The table below lists the change in volume per atom, distance to the site's neighbours and gap between filled and empty levels of 17 point defects in crystals that contain fluorine, calculated with r2SCAN in VASP.

```
crystal,crystal structure,defect,change in volume (%),mean distance to neighbours (Å),gap between filled and empty levels (eV)
KZnF3,cubic perovskite,12.5% Ga,1.6,2.02,0.00
CsCdF3,cubic perovskite,"Ba-doped, cell of 40 atoms",0.9,2.95,0.00
RbCdF3,cubic perovskite,"Sr-doped, cell of 40 atoms",0.6,2.86,0.00
Cs2NaYF6,Fm-3m,16.7% S,13.6,2.72,0.00
YF3,ReO3 type,"Mn-doped, cell of 32 atoms",-3.7,2.00,0.00
BaCdSbF,P4/nmm,12.5% Te,0.4,3.06,0.00
CsMnF3,cubic perovskite,"Cu-doped, cell of 30 atoms",-1.5,2.16,0.00
LiAsF6,R-3,"Si-doped, cell of 32 atoms",-0.5,1.69,0.00
CrF3,R-3c,"Zn-doped, cell of 32 atoms",0.2,2.00,0.00
SrBrF,P4/nmm,"Te-doped, cell of 24 atoms",3.8,3.53,0.00
LiF,rock salt,"S-doped, cell of 54 atoms",5.3,2.24,0.00
InF3,R-3c,"Pb-doped, cell of 32 atoms",1.4,2.23,0.48
LiMnF3,R-3,"Pb-doped, cell of 40 atoms",6.3,2.55,1.29
Cs2IF,P4/mbm,"S-doped, cell of 32 atoms",-1.7,4.06,1.37
RbF,rock salt,"Cl-doped, cell of 32 atoms",4.1,3.05,6.04
LiPF6,R-3,"As-doped, cell of 32 atoms",2.3,1.74,6.84
RbCaF3,cubic perovskite,"K-doped, cell of 35 atoms",-0.3,3.13,7.35
```

No clear relation between the distance to the site's neighbours and the change in volume per atom can be seen in this table. At the two ends of the range in change in volume per atom are Mn-doped YF3, with −3.7 %, and Cs2NaYF6 with 16.7% S, with 13.6 %.